The rows hold 17 crystals of space group Pc that contain oxygen. Their maximum atomic spin moments are calculated values, obtained with r2SCAN in VASP. Before these calculations, each structure was relaxed with PBE+U. The mean atomic masses need no calculation. The formulas fix them.

| crystal | max. spin moment of an atom (μB) | mean atomic mass (u) |
|---|---|---|
| Co3RhO6 | 2.3 | 37.57 |
| NiAg2SiO4 | 1.7 | 45.81 |
| CoAg2GeO4 | 2.6 | 51.41 |
| Mn2OF5 | 3.5 | 27.61 |
| VAl3O6 | 1.9 | 22.79 |
| NaCrSi3O8 | 2.8 | 22.09 |
| Fe3NiO6 | 4.0 | 32.22 |
| MnFeHgO4 | 4.0 | 53.62 |
| FeNiO2F2 | 3.7 | 30.76 |
| Fe4OF7 | 4.0 | 31.03 |
| CoAg2SnO4 | 2.6 | 57.17 |
| K2NiGeO4 | 1.7 | 34.19 |
| Al3FeO6 | 4.1 | 23.28 |
| CoAg2SiO4 | 2.6 | 45.84 |
| Li3V2TlO6 | 1.0 | 35.26 |
| VMoSb2O8 | 1.7 | 43.20 |
| Na2VNi3O8 | 0.9 | 28.64 |

No crystal in the table exceeds Al3FeO6 in maximum atomic spin moment, at 4.1 μB. None falls below Na2VNi3O8, at 0.9 μB. Across these rows, mean atomic mass and maximum atomic spin moment vary without a clear pattern.